Mean nearest-neighbour distance, electron affinity and band gap across films that contain oxygen

The table below lists the mean nearest-neighbour distance, electron affinity and band gap of 10 films that contain oxygen, all calculated with LDA in SIESTA.

| crystal | crystal structure | film | mean nearest-neighbour distance (Å) | electron affinity (eV) | band gap (eV) |
|---|---|---|---|---|---|
| Y3P3S2O10(100) | – | 10 Å, S at the surface | 1.7226 | 2.74 | 2.62 |
| TiO2(100) | Pbcn | 9.2 Å | 1.8358 | 5.56 | 2.41 |
| GeO2(100) | rutile | 11.2 Å | 1.8631 | 6.67 | 1.84 |
| TaVO5(010) | P2_1/m | 7.4 Å | 1.7698 | 5.15 | 1.60 |
| Bi2SeO2(101) | I4/mmm | 3.7 Å | 2.3026 | 3.65 | 1.59 |
| SrW2O6(010) | C2/m | 8.8 Å | 1.9143 | 4.50 | 1.47 |
| In2O3(0001) | R-3c | 12.1 Å | 2.0844 | 5.50 | 1.33 |
| SnO2(001) | Pbcn | 5.3 Å | 2.0096 | 6.62 | 0.98 |
| K2PdO2(010) | Immm | 7.9 Å | 2.1919 | 2.00 | 0.32 |
| Rh2O3(0001) | R-3c | 7.0 Å | 1.9504 | 4.79 | 0.24 |

There is a rough inverse trend. A larger band gap usually comes with a smaller mean nearest-neighbour distance. Bi2SeO2(101) and Rh2O3(0001) go against this. Bi2SeO2(101) has the larger band gap of the two (1.59 eV against 0.24 eV), yet its mean nearest-neighbour distance is larger: 2.3026 Å against 1.9504 Å.